### Computed density and volume per atom for crystals that contain germanium

Here are 10 crystals that contain germanium. Their density and volume per atom were calculated with PET-OMAD-S in UPET. The mean atomic mass needs no calculation, just the formula.

```
crystal      structure  density (g/cm³)  volume per atom (Å³)  mean atomic mass (u)
ZnGeTe3             Pm             6.26                 27.61                104.16
Si2Ge3Sn6Pb         C2             5.63                 29.32                 99.46
Pd3PtSi2Ge2         Pm             9.72                 15.28                 89.47
La2Ru6Si3Ge      P-6m2             8.70                 16.55                 86.76
Ge2Sn2C             Cm             6.12                 21.42                 78.94
W3GeO8            Immm             9.72                 10.71                 62.68
SiGe3              R3m             4.65                 21.97                 61.49
Mo2Si3Ge          Aem2             7.07                 13.65                 58.13
SnGeSiC           P3m1             5.25                 18.31                 57.86
Ni8Si7Ge            Cm             6.40                 11.99                 46.17
```

The volume per atom and the density tend to move in opposite directions: larger volume per atom, lower density. ZnGeTe3 and SnGeSiC go against this: ZnGeTe3 has the larger volume per atom (27.61 Å³ vs 18.31 Å³), yet its density is higher (6.26 g/cm³ vs 5.25 g/cm³). Density is mean atomic mass over volume per atom. For ZnGeTe3 the mass is 104.16 u, for SnGeSiC it is 57.86 u, and that difference is large enough to make ZnGeTe3 denser despite its larger volume per atom. A further case is Si2Ge3Sn6Pb, whose volume per atom of 29.32 Å³ is larger than the 21.97 Å³ of SiGe3, even though its density of 5.63 g/cm³ is higher than the 4.65 g/cm³ of SiGe3. The reason Si2Ge3Sn6Pb comes out denser than SiGe3, even with more volume per atom, is its mean atomic mass of 99.46 u against 61.49 u. Since density is mass per atom divided by volume per atom, the heavier atoms outweigh the larger volume. Split the table: the 3 crystals that contain tin average 5.67 g/cm³ in density, the others 7.50 g/cm³.